Calculations with r2SCAN+SOC in the unnamed plane-wave code give the density of states near the Fermi level and work function shown here. The set holds 14 films with (100) faces. Before these calculations, the crystal structures had been relaxed with another method, PBE.

| crystal | crystal structure | film | DOS within 0.2 eV of the Fermi level (states/eV per atom) | work function (eV) |
|---|---|---|---|---|
| Sr3Hg2(100) | P4/mbm | 4.6 Å | 0.69 | 2.78 |
| ZrHfN(100) | Pmn2_1 | 6.6 Å | 0.80 | 3.14 |
| HfNbO4(100) | Pmmn | 5.4 Å | 0.28 | 3.31 |
| LaAl3Ag(100) | I4mm | 6.6 Å | 0.49 | 3.74 |
| Ta4Nb3Mo11(100) | – | 8 Å, Ta at the surface | 0.89 | 3.79 |
| NbMo5(100) | – | 8 Å, Mo at the surface | 0.76 | 3.95 |
| VWMoSi6(100) | Fmm2 | 9.1 Å | 0.62 | 4.20 |
| Al4CuRu(100) | P4/nmm | 4.1 Å | 0.54 | 4.44 |
| TaWSi2GeC(100) | – | 8 Å, C at the surface | 0.48 | 4.57 |
| IrSi(100) | Pnma | 13.9 Å | 0.56 | 5.07 |
| Ir5Se2O8(100) | – | 11 Å, Se at the surface | 0.61 | 5.15 |
| Ir5S2O8(100) | – | 11 Å, S at the surface | 0.57 | 5.54 |
| IrO2(100) | – | 11 Å, O at the surface | 0.63 | 6.18 |
| TiRuO4(100) | P-42_1m | 7.0 Å | 0.70 | 6.60 |

No clear link between density of states near the Fermi level and work function appears here. Of the crystals listed, 3 contain molybdenum. On average their density of states near the Fermi level is 0.76 states/eV per atom, against 0.58 states/eV per atom for the rest.